Survey of distance to the site's neighbours and change in volume per atom across point defects in crystals that contain selenium

We consider 10 point defects in crystals that contain selenium. Their distance to the site's neighbours and change in volume per atom were computed in VASP at the PBE+D3(BJ) level and are listed below.

<table>
<tr><th>crystal</th><th>crystal structure</th><th>defect</th><th>mean distance to neighbours (Å)</th><th>change in volume (%)</th></tr>
<tr><td>Bi3Se4</td><td>R-3m</td><td>As-doped, cell of 28 atoms</td><td>2.783</td><td>-1.994</td></tr>
<tr><td>Sb2TeSe2</td><td>R-3m</td><td>As-doped, cell of 35 atoms</td><td>2.939</td><td>-1.739</td></tr>
<tr><td>BiSb3Te3Se3</td><td>Cm</td><td>P-doped, cell of 30 atoms</td><td>2.897</td><td>-1.563</td></tr>
<tr><td>Bi3TeSe2</td><td>P-3m1</td><td>8.33% P</td><td>2.744</td><td>-1.235</td></tr>
<tr><td>TiPt2Se6</td><td>P-3m1</td><td>As-doped, cell of 36 atoms</td><td>2.492</td><td>-0.457</td></tr>
<tr><td>Sc2TeSe2</td><td>R3m</td><td>7.14% P, −1% biaxial strain in the (0001) plane</td><td>2.476</td><td>-0.249</td></tr>
<tr><td>In8Se7S</td><td>Pm</td><td>12.5% Cd</td><td>2.660</td><td>-0.152</td></tr>
<tr><td>Bi6TeSe5</td><td>P3m1</td><td>Cl-doped, cell of 36 atoms</td><td>2.947</td><td>0.645</td></tr>
<tr><td>InSbTe2Se</td><td>R3m</td><td>25% Bi</td><td>2.978</td><td>1.169</td></tr>
<tr><td>W2Mo2Se3S5</td><td>P3m1</td><td>Sb-doped, cell of 36 atoms</td><td>2.601</td><td>2.479</td></tr>
</table>

The distance to the site's neighbours reaches its maximum for InSbTe2Se with 25% Bi and its minimum for Sc2TeSe2 with 7.14% P. The two values are 2.978 Å and 2.476 Å. The table gives no sign of a clear link between the change in volume per atom and the distance to the site's neighbours. Consider the 3 crystals that contain antimony. Their mean distance to the site's neighbours is 2.938 Å. The remaining crystals average 2.672 Å.